# Volume per atom, Poisson's ratio and Young's modulus for a set of elemental crystals

This table covers 11 elemental crystals. The volume per atom, Poisson's ratio and Young's modulus shown for each were calculated with r2SCAN+D3(BJ), with GPAW as the code.

```
crystal  structure  volume per atom (Å³)  Poisson's ratio  Young's modulus (GPa)
Tl             hcp                 29.11             0.43                  14.17
Li             bcc                 20.22             0.36                  11.73
Mg             bcc                 21.95             0.35                  35.73
Na             bcc                 36.24             0.33                   8.07
Li             fcc                 20.13             0.32                  14.92
Cd             hcp                 20.93             0.31                  62.18
Sr             fcc                 55.30             0.30                  14.90
Ca             fcc                 42.16             0.28                  25.27
Se             R-3                 26.89             0.23                  25.41
Te          P3_121                 33.81             0.22                  39.14
As            R-3m                 21.58             0.21                  78.18
```

Looking at the Poisson's ratio, Tl comes out on top with 0.43, and As comes last with 0.21. Broadly speaking, the crystals whose Young's modulus is higher are the ones whose Poisson's ratio is lower.

The trend does not hold for Mg and Sr. The Young's modulus is 35.73 GPa for Mg and 14.90 GPa for Sr, while the Poisson's ratio is 0.35 for Mg, which is higher than the 0.30 of Sr. We see this again when comparing Cd with Se. The Young's modulus is 62.18 GPa for Cd and 25.41 GPa for Se, and the Poisson's ratio is 0.31 and 0.23 respectively, so Cd combines the higher Young's modulus with the higher Poisson's ratio of the two.